This table gives calculated values of distance to the site's neighbours, change in volume per atom and substitution energy for 13 gallium-doped crystals. The calculations were done with PBEsol in VASP 6.6.1.

| crystal | crystal structure | defect | mean distance to neighbours (Å) | change in volume (%) | substitution energy (eV) |
|---|---|---|---|---|---|
| Sr2MnO4 | I4/mmm | Ga-doped, cell of 28 atoms | 1.9650 | 1.519 | 1.188 |
| Al2Ru | P4/mmm | Ga-doped, cell of 24 atoms | 2.7622 | -0.019 | 0.212 |
| HgCdTe2 | P3m1 | Ga-doped, cell of 36 atoms | 2.6976 | -0.293 | 0.143 |
| Al4As3P | R3m | Ga-doped, +3% biaxial strain in the (0001) plane, cell of 32 atoms | 2.4643 | -0.018 | 0.366 |
| LiTaGeO5 | C2/c | Ga-doped, cell of 32 atoms | 1.8324 | 0.835 | 1.791 |
| Si3N4 | I-43d | Ga-doped, cell of 28 atoms | 1.9004 | 2.082 | 3.077 |
| Si2N2O | Cmc2_1 | Ga-doped, cell of 30 atoms | 1.8634 | 2.481 | 4.215 |
| Hg2TeS | P3m1 | Ga-doped, cell of 36 atoms | 2.5444 | -0.534 | -0.599 |
| RuO2 | P4_2/mnm | Ga-doped, cell of 24 atoms | 1.9869 | -0.066 | -1.406 |
| Ti4AlAsC2 | P-6m2 | Ga-doped, cell of 32 atoms | 2.9678 | -0.271 | -0.237 |
| MnNi3 | Cu3Au type | Ga-doped, cell of 32 atoms | 2.4891 | 0.312 | -0.974 |
| Si5SnC6 | Pm | Ga-doped, cell of 24 atoms | 2.0113 | 1.418 | 2.245 |
| MgZn2CdO4 | Amm2 | Ga-doped, cell of 32 atoms | 1.8797 | -1.825 | -1.840 |

Of the crystals in the table, Ga-doped Si2N2O has the largest change in volume per atom, at 2.481 %, and Ga-doped MgZn2CdO4 has the smallest, at -1.825 %. The substitution energy and the change in volume per atom tend to rise together in this table, although not without exception. Compared with Ga-doped MnNi3, Ga-doped HgCdTe2 has the higher substitution energy (0.143 eV against -0.974 eV), yet its change in volume per atom of -0.293 % is smaller than the 0.312 % of Ga-doped MnNi3. Ga-doped Hg2TeS and Ga-doped RuO2 form another exception: Ga-doped Hg2TeS has the higher substitution energy (-0.599 eV against -1.406 eV), yet its change in volume per atom of -0.534 % is smaller than that of Ga-doped RuO2, which is -0.066 %. Averaged over the 3 crystals that contain silicon, the change in volume per atom is 1.994 %, compared with -0.036 % for the remaining crystals. The defect energies are for neutral defects, with atoms exchanged with the pure elements.